## Calculated mean nearest-neighbour distances for crystals of space group P3m1 that contain selenium

The rows hold 19 crystals of space group P3m1 that contain selenium. Their mean nearest-neighbour distances are calculated values, obtained with PBE+D3(BJ) in Quantum ESPRESSO 7.5. The mean atomic masses need no calculation. The formulas fix them. These calculations do not show whether all of these crystals can be made. Some exist only on paper.

| crystal | mean atomic mass (u) | mean nearest-neighbour distance (Å) |
|---|---|---|
| Al4SeS3 | 35.4 | 2.347 |
| Al2SeS | 41.2 | 2.382 |
| SiSeS | 46.4 | 2.372 |
| AlGaSeS | 51.9 | 2.396 |
| Ga4SeS3 | 56.8 | 2.375 |
| Sn4SeS7 | 64.9 | 2.595 |
| Ga4TeSeS2 | 68.7 | 2.439 |
| Sn2SeS3 | 68.8 | 2.612 |
| GaIn2Se2S2 | 74.5 | 2.498 |
| In4SeS3 | 79.3 | 2.563 |
| Ga2In2Se3S | 79.8 | 2.540 |
| Ga3InSe4 | 80.0 | 2.515 |
| In2SeS | 85.2 | 2.601 |
| Sn4Te3SeS4 | 88.7 | 2.715 |
| In4Se3S | 91.0 | 2.628 |
| In2Se3 | 93.3 | 2.587 |
| In4TeSe2S | 97.1 | 2.677 |
| Cd4Te2SeS | 102.0 | 2.655 |
| GaIn3Te2Se2 | 103.4 | 2.686 |

- At the top for mean nearest-neighbour distance stands Sn4Te3SeS4, with 2.715 Å. At the bottom stands Al4SeS3, with 2.347 Å.
- Where the mean nearest-neighbour distance is larger, the mean atomic mass is mostly higher too.
- Exceptions exist. Take Sn4SeS7: its mean nearest-neighbour distance, 2.595 Å, is larger than that of Ga3InSe4, 2.515 Å. Yet its mean atomic mass, 64.9 u, is lower than that of Ga3InSe4, 80.0 u.
- Sn2SeS3 and Ga2In2Se3S are another exception. Sn2SeS3 has the larger mean nearest-neighbour distance, 2.612 Å against 2.540 Å. Yet its mean atomic mass is lower, 68.8 u against 79.8 u.
- Down one group of the periodic table: Al4SeS3 2.347 Å, Ga4SeS3 2.375 Å, In4SeS3 2.563 Å. The mean nearest-neighbour distance rises at each step.